Computed data for crystals of three elements: elastic constant C13 and formation energy

All values in the table were calculated with PET-OMat-S in UPET 0.3.1 and give the elastic constant C13 and formation energy of 8 crystals of three elements.

```
crystal   structure  C13 (GPa)  formation energy (eV/atom)
TaNbC         P-3m1        133                     -0.5738
FeCo4Ni3       P3m1         73                      0.0167
CoCu2Ag      P4/mmm        113                      0.1833
Nb4VN5        P-6m2        157                     -1.1224
Al3As8P3        P-6         22                      0.0959
TaNb3Co8        R3m        122                     -0.1715
Fe5SnB2      I4/mcm        124                     -0.0886
Ta2SiN       P4/mmm        114                     -0.0545
```

In the table, the highest elastic constant C13 belongs to Nb4VN5 (157 GPa) and the lowest elastic constant C13 to Al3As8P3 (22 GPa). A higher formation energy mostly goes with a lower elastic constant C13. Compared with FeCo4Ni3, CoCu2Ag has the higher formation energy (0.1833 eV/atom against 0.0167 eV/atom), yet its elastic constant C13 is higher, at 113 GPa against 73 GPa.